# Defect formation energy and maximum shift of a host atom of point defects in crystals that contain scandium

The following table holds calculated values. It gives the defect formation energy and maximum shift of a host atom for 10 point defects in crystals that contain scandium. The calculations used SevenNet-l3i5 in SevenNet.

```
crystal    crystal structure                                                               defect  defect formation energy (eV)  max. shift of a host atom (Å)
MgScGaO4                Imma                                         Ga vacancy, cell of 27 atoms                          8.04                          0.341
ScAlO3                   R32                           O vacancy (next to 2 Al), cell of 39 atoms                          7.81                          0.225
LaScTa2O8                 Cm                            O vacancy (site 4 of 8), cell of 23 atoms                          5.93                          0.247
ScGaO3                    Cm                  O vacancy (next to 1 Ga and 2 Sc), cell of 29 atoms                          5.69                          0.293
YSc6AlN8                C2/m                   N vacancy (next to 5 Sc and 1 Y), cell of 31 atoms                          3.38                          0.167
ScTaO4                  Cmmm                                  Sc-on-Ta antisite, cell of 24 atoms                          3.03                          0.116
Sc3SnC                 Pm-3m                                    Sc interstitial, cell of 36 atoms                          2.86                          1.162
ScGaN2                  R-3m  N vacancy, +1% biaxial strain in the (0001) plane, cell of 27 atoms                          2.76                          0.094
ScGa5N6                   R3                                     N interstitial, cell of 25 atoms                          2.50                          0.590
LuScBiSb                 R3m                                    Li interstitial, cell of 29 atoms                          0.27                          0.268
```

Sorting these crystals by maximum shift of a host atom gives no clear pattern in the defect formation energy. The largest maximum shift of a host atom belongs to the Sc interstitial in Sc3SnC. The smallest maximum shift of a host atom belongs to the N vacancy in ScGaN2. We consider neutral defects only. Each energy assumes that atoms are exchanged with the pure elements.